The table below lists the density, density of states near the Fermi level and volume per atom of 13 crystals of space group P4/mmm, calculated with PBE in VASP 6.6.1.

<table>
<tr><th>crystal</th><th>density (g/cm³)</th><th>DOS within 0.2 eV of the Fermi level (states/eV per atom)</th><th>volume per atom (Å³)</th></tr>
<tr><td>TlH2F</td><td>5.50</td><td>0.097</td><td>17.01</td></tr>
<tr><td>CdPbH4</td><td>7.02</td><td>0.118</td><td>12.76</td></tr>
<tr><td>Zn2AlCu3</td><td>7.34</td><td>0.236</td><td>13.14</td></tr>
<tr><td>Li2Mg3As2Te</td><td>3.67</td><td>0.260</td><td>20.62</td></tr>
<tr><td>Li3SeS2</td><td>2.85</td><td>0.311</td><td>15.92</td></tr>
<tr><td>Al2Ir</td><td>7.90</td><td>0.322</td><td>17.25</td></tr>
<tr><td>GaCu</td><td>7.83</td><td>0.330</td><td>14.13</td></tr>
<tr><td>Ga2Ag</td><td>7.25</td><td>0.348</td><td>18.89</td></tr>
<tr><td>Zn5Ni4Ag</td><td>8.60</td><td>0.349</td><td>12.92</td></tr>
<tr><td>Mg2NiAu</td><td>7.84</td><td>0.452</td><td>16.12</td></tr>
<tr><td>Mn2NiAu</td><td>10.47</td><td>0.691</td><td>14.49</td></tr>
<tr><td>La6SnPb</td><td>7.39</td><td>1.405</td><td>32.58</td></tr>
<tr><td>CuRu2</td><td>9.45</td><td>1.526</td><td>15.56</td></tr>
</table>

The density ranges from 2.85 g/cm³ for Li3SeS2 up to 10.47 g/cm³ for Mn2NiAu. A higher density of states near the Fermi level tends to come with a higher density in this table. It does not hold for Li3SeS2 and CdPbH4. Here the crystal with the higher density of states near the Fermi level, Li3SeS2 (0.311 states/eV per atom against 0.118 states/eV per atom), is also the one whose density is lower (2.85 g/cm³ against 7.02 g/cm³). Averaged over the 3 crystals that contain nickel, the density is 8.97 g/cm³. For the rest it is 6.62 g/cm³.